# Crystals of space group F-43m, calculated density and lattice parameter a

This table holds calculated density and lattice parameter a for 8 crystals of space group F-43m. The method is PBEsol+U, and the program is the unnamed code.

\begin{tabular}{lrr}
\hline
crystal & density (g/cm³) & a (Å) \\
\hline
SnSiO4 & 2.608 & 8.1271 \\
TiSiO4 & 1.871 & 7.9194 \\
ZrSiO4 & 2.173 & 8.2436 \\
GdAgHgPt & 13.713 & 6.8404 \\
GdZnHgPt & 13.207 & 6.7749 \\
BaSrZrTiO6 & 5.773 & 8.0889 \\
GdMgHgPt & 11.699 & 6.8945 \\
HfSiO4 & 3.252 & 8.2063 \\
\hline
\end{tabular}

By and large, the crystals with the higher density are those with the smaller lattice parameter a. Compare HfSiO4 with TiSiO4. With 3.252 g/cm³, HfSiO4 has the higher density (against 1.871 g/cm³), yet its lattice parameter a of 8.2063 Å is larger than the 7.9194 Å of TiSiO4. Density rises at each step down the group: TiSiO4 1.871 g/cm³, ZrSiO4 2.173 g/cm³, HfSiO4 3.252 g/cm³. The density is highest for GdAgHgPt, at 13.713 g/cm³, and lowest for TiSiO4, at 1.871 g/cm³. The 5 entries that contain oxygen average 3.135 g/cm³ in density, against 12.873 g/cm³ for all other entries.